**Calculated density and mean nearest-neighbour distance for crystals of space group Immm**

The density and mean nearest-neighbour distance of 15 crystals of space group Immm were calculated with PBE, using VASP, and are given in the table. The mean atomic mass is fixed by the formula and is not a result of the runs.

\begin{tabular}{lrrr}
\hline
crystal & mean atomic mass (u) & density (g/cm³) & mean nearest-neighbour distance (Å) \\
\hline
SiGe3O8 & 31.16 & 5.56 & 1.86 \\
Al2BN3 & 17.80 & 3.93 & 1.87 \\
Ca2PdO3 & 39.10 & 4.79 & 2.10 \\
YZrB4 & 37.23 & 5.56 & 2.11 \\
Hf3Ti4N7 & 58.93 & 9.24 & 2.16 \\
ZrTa2C3 & 81.53 & 11.52 & 2.25 \\
BaCa2F6 & 36.83 & 3.79 & 2.43 \\
AlCu2Ag2 & 73.96 & 8.21 & 2.68 \\
Al2Cu & 39.17 & 4.42 & 2.70 \\
CuAgAu2Sn2 & 133.80 & 11.18 & 2.77 \\
Hf2SnSe6 & 105.50 & 7.13 & 2.80 \\
Al2Ga & 41.23 & 4.01 & 2.84 \\
GaSb & 95.74 & 6.62 & 2.88 \\
Cs2TaAsP & 110.53 & 4.80 & 2.90 \\
Al2Sn & 57.56 & 4.60 & 2.92 \\
\hline
\end{tabular}

A higher density generally goes with a higher mean atomic mass here, though not in every case. SiGe3O8 and Al2Ga go against this: SiGe3O8 has the higher density (5.56 g/cm³ against 4.01 g/cm³) but the lower mean atomic mass (31.16 u against 41.23 u). The volume per atom is 17.1 Å³ for Al2Ga and 9.3 Å³ for SiGe3O8. This outweighs the heavier atoms of Al2Ga, so Al2Ga is the less dense of the two.